### Table of density of states near the Fermi level and maximum atomic spin moment for point defects in crystals that contain silicon

Below are 17 point defects in crystals that contain silicon. For each one, GPAW calculations at the PBEsol level give the density of states near the Fermi level and maximum atomic spin moment shown.

```
crystal,crystal structure,defect,DOS within 0.4 eV of the Fermi level (states/eV per atom),max. spin moment of an atom (μB)
CoNiSi4,R-3m,"Co-on-Si antisite (4-fold site), cell of 24 atoms",0.39,1.2
Mn4Si3Ge,R3,16.7% As,0.79,1.2
Mn2FeSi,Heusler,"Si vacancy, cell of 31 atoms",1.02,1.9
Mn2MoSi,Heusler,"Mn-on-Si antisite, cell of 32 atoms",0.59,1.3
LaCoCuSi2,I-4m2,"Mn-doped, cell of 25 atoms",0.70,2.9
CoSi2,R-3m,"Co-on-Si antisite, −2.25% biaxial strain in the (111) plane, cell of 24 atoms",0.40,0.0
HfCo2Si2,I4/mmm,"Co-on-Hf antisite, cell of 25 atoms",0.59,0.6
Fe11Si5,Pm-3m,"Sb-doped, cell of 32 atoms",0.81,2.6
WSi2,I4/mmm,5.56% Cr,0.25,2.1
CaMnSi,P4/nmm,"Mn vacancy, cell of 23 atoms",0.75,1.9
LaMn2Si2,I4/mmm,"10% Sb, −1.5% biaxial strain in the (001) plane",0.65,1.8
MnNi2Si,Heusler,"Ni vacancy, cell of 31 atoms",0.66,3.2
Si3Ge4C,P3m1,8.33% Mn,0.16,3.1
CoSi,CsCl type,12.5% Pt,0.75,0.4
FeCo2Si,Heusler,"Ru-doped, cell of 32 atoms",1.02,2.7
WMoSi4,C2/m,25% Fe,0.17,1.1
Ti2NbMoSi4,Pmm2,"Mn-doped, cell of 32 atoms",0.57,1.7
```

The maximum atomic spin moment is largest for the Ni vacancy in MnNi2Si, at 3.2 μB, and smallest for the Co-on-Si antisite in CoSi2, at 0.0 μB. Knowing the density of states near the Fermi level of a crystal here tells you little about its maximum atomic spin moment. With densities of states near the Fermi level of 0.65 states/eV per atom and 0.66 states/eV per atom, LaMn2Si2 with 10% Sb and the Ni vacancy in MnNi2Si are close in density of states near the Fermi level, yet their maximum atomic spin moments (1.8 μB against 3.2 μB) are clearly apart.